**C-axis product of resistivity and mean free path, volume per atom, formation energy and Drude plasma energy computed for crystals that contain hafnium**

Below are the c-axis product of resistivity and mean free path, volume per atom, formation energy and Drude plasma energy of 11 crystals that contain hafnium. The calculations used PBEsol as implemented in the unnamed code.

| crystal | structure | c-axis product of resistivity and mean free path (×10⁻¹⁶ Ω m²) | volume per atom (Å³) | formation energy (eV/atom) | Drude plasma energy (eV) |
|---|---|---|---|---|---|
| Hf2CN | R3m | 14.845 | 14.918 | -0.9750 | 4.3 |
| HfTiN2 | R-3m | 7.838 | 10.402 | -1.8740 | 7.3 |
| HfTaNbRu3 | P4mm | 8.500 | 15.836 | -0.3991 | 4.5 |
| HfGeN2 | P-6m2 | 34.594 | 12.257 | -0.4659 | 2.0 |
| HfVWC2 | R3m | 15.531 | 11.800 | -0.4752 | 4.2 |
| HfTiSi | P4/nmm | 18.203 | 16.732 | -0.7903 | 3.9 |
| HfTi2CN2 | P3m1 | 10.542 | 10.264 | -1.5791 | 6.0 |
| ScHf5 | P-62m | 19.750 | 21.722 | -0.0153 | 3.3 |
| ZrHf2CN2 | P3m1 | 10.430 | 11.859 | -1.6247 | 7.0 |
| ZrHfSiGe | P4/mmm | 37.465 | 19.194 | -0.7012 | 2.6 |
| HfNbSi | P3m1 | 18.642 | 18.509 | -0.1739 | 4.4 |

The Drude plasma energy is highest for HfTiN2, at 7.3 eV, and lowest for HfGeN2, at 2.0 eV. Compared pair by pair, the crystal whose Drude plasma energy is higher usually has the smaller c-axis product of resistivity and mean free path. HfNbSi and HfVWC2 go against this tendency. HfNbSi has the higher Drude plasma energy (4.4 eV against 4.2 eV), yet its c-axis product of resistivity and mean free path is larger: 18.642 ×10⁻¹⁶ Ω m² against 15.531 ×10⁻¹⁶ Ω m². The mean Drude plasma energy is 5.7 eV among the 3 crystals that contain titanium and 4.0 eV among the rest.